## Table: band gaps of crystals that contain hafnium

We look at 6 crystals that contain hafnium. Their band gaps were calculated with PBE. The code was FLEUR MaX-R8.1. The atomic positions and cells were first relaxed with r2SCAN. Mean atomic mass comes from the formula alone. No calculation is needed.

<table>
<tr><th>crystal</th><th>structure</th><th>mean atomic mass (u)</th><th>band gap (eV)</th></tr>
<tr><td>ZrHfSn2O8</td><td>P-1</td><td>52.9</td><td>2.7</td></tr>
<tr><td>Hf2GeSnO8</td><td>Immm</td><td>56.4</td><td>2.1</td></tr>
<tr><td>Ba2HfTiO6</td><td>Fm-3m</td><td>59.7</td><td>2.5</td></tr>
<tr><td>ZrHf2C3</td><td>P2/m</td><td>80.7</td><td>0.0</td></tr>
<tr><td>Hf7TaSi8</td><td>Pmmm</td><td>103.4</td><td>0.0</td></tr>
<tr><td>HfWTe2Se2</td><td>P2/m</td><td>129.2</td><td>0.0</td></tr>
</table>

There is a tendency here. A larger band gap mostly means a lower mean atomic mass. Compare Ba2HfTiO6 with Hf2GeSnO8. Ba2HfTiO6 has the larger band gap: 2.5 eV against 2.1 eV. Its mean atomic mass is higher, though: 59.7 u against 56.4 u. 3 crystals here contain oxygen. Their mean band gap is 2.4 eV. For the others, it is 0.0 eV.